The table lists the calculated surface energy and mean nearest-neighbour distance of 11 films with (110) faces, obtained with MACE-MPA-0 in MACE 0.3.16.

| crystal | crystal structure | film | surface energy (J/m²) | mean nearest-neighbour distance (Å) |
|---|---|---|---|---|
| CsI(110) | CsCl type | 9.9 Å | 0.146 | 4.0274 |
| AgSe(110) | zinc blende | 6.3 Å | 0.192 | 2.5458 |
| ZnCdO2(110) | P4/mmm | 11.5 Å | 0.357 | 2.2182 |
| AlSb(110) | zinc blende | 8.7 Å | 0.518 | 2.6660 |
| GaAs(110) | zinc blende | 14.2 Å | 0.570 | 2.4704 |
| AlP(110) | zinc blende | 11.6 Å | 0.852 | 2.3451 |
| Nb(110) | bcc | 9.4 Å | 2.045 | 2.8726 |
| Ta(110) | bcc | 4.7 Å | 2.217 | 2.7483 |
| FeCo(110) | CsCl type | 15.8 Å | 2.431 | 2.4482 |
| ScN(110) | rock salt | 12.7 Å | 2.538 | 2.1385 |
| VIr(110) | P4/mmm | 5.8 Å | 2.829 | 2.6391 |

No consistent connection between surface energy and mean nearest-neighbour distance appears in the table. Among these crystals the surface energy is highest for VIr(110) (2.829 J/m²) and lowest for CsI(110) (0.146 J/m²).